# A table of gap between filled and empty levels and maximum atomic spin moment for point defects in crystals that contain oxygen

Here we summarize HSE06@PBE calculations in GPAW 26.7.0 of the gap between filled and empty levels and maximum atomic spin moment for 11 point defects in crystals that contain oxygen. Structure relaxation had been done separately, with PBE.

| crystal | crystal structure | defect | gap between filled and empty levels (eV) | max. spin moment of an atom (μB) |
|---|---|---|---|---|
| NaHO | P2_1/m | H interstitial, cell of 25 atoms | 2.5 | 0.20 |
| Ta2O5 | Pmmn | 5% N | 2.4 | 0.25 |
| LaTaO4 | Cmc2_1 | 12.5% N | 1.7 | 0.26 |
| AlInO3 | R32 | 16.7% N | 1.7 | 0.26 |
| SiO2 | C2 | H interstitial, cell of 25 atoms | 6.5 | 0.26 |
| Al2O3 | R-3c | N-doped, cell of 40 atoms | 2.9 | 0.27 |
| AlGa3O6 | R3 | 8.33% N | 2.2 | 0.27 |
| YTaO4 | P2/c | Y-on-Ta antisite, cell of 24 atoms | 1.4 | 0.31 |
| SnO2 | Cmmm | 6.25% P, −2.4% biaxial strain in the (110) plane | 1.3 | 0.33 |
| MgBe3O4 | Cm | Be vacancy (site 3 of 3), cell of 31 atoms | 1.5 | 0.34 |
| Zn2SiO4 | I-42d | Ag-doped, cell of 28 atoms | 1.4 | 0.39 |

Crystals with a larger maximum atomic spin moment mostly have a smaller gap between filled and empty levels, though the trend is not strict. The trend does not hold for N-doped Al2O3 and LaTaO4 with 12.5% N. With 0.27 μB against 0.26 μB, N-doped Al2O3 has the larger maximum atomic spin moment, and still its gap between filled and empty levels, at 2.9 eV, is larger than that of LaTaO4 with 12.5% N, at 1.7 eV. A second exception is the H interstitial in SiO2 against the H interstitial in NaHO: the H interstitial in SiO2 has the larger maximum atomic spin moment (0.26 μB against 0.20 μB), yet its gap between filled and empty levels of 6.5 eV is larger than the 2.5 eV of the H interstitial in NaHO. The gap between filled and empty levels spans from 1.3 eV for SnO2 with 6.25% P to 6.5 eV for the H interstitial in SiO2.